The following table gives calculated density, mean nearest-neighbour distance and band gap for 10 crystals of space group I-4. The calculations used r2SCAN as implemented in GPAW. The mean atomic mass is determined by the formula and is independent of the calculations.

\begin{tabular}{lrrrr}
\hline
crystal & density (g/cm³) & mean nearest-neighbour distance (Å) & mean atomic mass (u) & band gap (eV) \\
\hline
Cu2GeSnP4 & 4.6 & 2.3047 & 55 & 0.0 \\
Ga2HgS4 & 4.8 & 2.3364 & 67 & 2.1 \\
GaCuSiSe4 & 4.8 & 2.3341 & 68 & 1.9 \\
CdCu2SnSe4 & 5.7 & 2.4693 & 84 & 0.0 \\
Ga2HgSe4 & 5.9 & 2.4625 & 94 & 1.5 \\
LiGa2AgTe4 & 5.3 & 2.6655 & 96 & 1.5 \\
Pd3As & 10.6 & 2.4987 & 99 & 0.0 \\
Al2CuAuTe4 & 6.0 & 2.6195 & 103 & 1.3 \\
Ga2HgTe4 & 6.2 & 2.6655 & 121 & 1.2 \\
In2CdTe4 & 5.6 & 2.8145 & 122 & 1.4 \\
\hline
\end{tabular}

In most pairs of crystals, the one whose mean atomic mass is higher also has the higher density. One departure from the trend concerns In2CdTe4 and Pd3As. The mean atomic mass is 122 u for In2CdTe4 and 99 u for Pd3As, while the density is 5.6 g/cm³ and 10.6 g/cm³ respectively, so the density of In2CdTe4 is lower. In2CdTe4 is less dense than Pd3As despite its heavier atoms. Each atom occupies more space, 36.063 Å³ compared with 15.433 Å³, and this accounts for the difference. The tendency is also broken by LiGa2AgTe4 and CdCu2SnSe4, since the higher mean atomic mass belongs to LiGa2AgTe4 (96 u, against 84 u for CdCu2SnSe4) while LiGa2AgTe4 has the lower density (5.3 g/cm³, against 5.7 g/cm³). Although its atoms are heavier, LiGa2AgTe4 is the less dense of the two because they take up more room, with a volume per atom of 30.205 Å³ against 24.598 Å³ for CdCu2SnSe4. The density is highest for Pd3As, with 10.6 g/cm³, and lowest for Cu2GeSnP4, with 4.6 g/cm³.